Unnamed-code calculations with rVV10 gave the lattice parameter b, bulk modulus, Young's modulus and Poisson's ratio of the 6 crystals of space group P2/m set out in the table.

| crystal | b (Å) | bulk modulus (GPa) | Young's modulus (GPa) | Poisson's ratio |
|---|---|---|---|---|
| GePbI2Br2 | 4.3163 | 19 | 23.54 | 0.2956 |
| BiSbTe3 | 4.4386 | 34 | 49.42 | 0.2580 |
| ZrPdS4 | 3.6687 | 40 | 51.76 | 0.2849 |
| HfPdS4 | 3.6471 | 41 | 54.67 | 0.2772 |
| TiPdS4 | 3.5250 | 43 | 56.38 | 0.2826 |
| MoSnS4 | 3.5185 | 42 | 64.07 | 0.2472 |

The Young's modulus is highest for MoSnS4 (64.07 GPa) and lowest for GePbI2Br2 (23.54 GPa). On the whole, crystals with a higher Young's modulus have a smaller lattice parameter b. The tendency is not without exceptions.

BiSbTe3 goes against this: its Young's modulus is higher than that of GePbI2Br2 (49.42 GPa against 23.54 GPa), yet its lattice parameter b is larger (4.4386 Å against 4.3163 Å). The Young's modulus shows no steady trend down the group in TiPdS4 56.38 GPa, ZrPdS4 51.76 GPa, HfPdS4 54.67 GPa, although the rest of the formula stays the same.